### Calculated elastic constant C44, effective hole mass and elastic constant C11 for crystals that contain caesium

Here are 6 crystals that contain caesium with their elastic constant C44, effective hole mass and elastic constant C11. Every value comes from an r2SCAN calculation in VASP 6.6.1.

```
crystal            structure  C44 (GPa)  hole mass (mₑ)  C11 (GPa)
CsMgBi                P4/nmm          7             0.4         43
Cs2AgSbBr6             Fm-3m          9             0.4         43
CsPbI3      cubic perovskite          4             0.2         41
CsKCdSe2               P-4m2          6             1.3         36
CsH                rock salt          5             0.8         25
CsI                rock salt          2             1.3         24
```

Effective hole mass and elastic constant C11 roughly move against each other: where the effective hole mass is larger, the elastic constant C11 is mostly lower. CsMgBi breaks this: its effective hole mass is larger than that of CsPbI3, 0.4 mₑ against 0.2 mₑ, yet its elastic constant C11 is higher, 43 GPa against 41 GPa.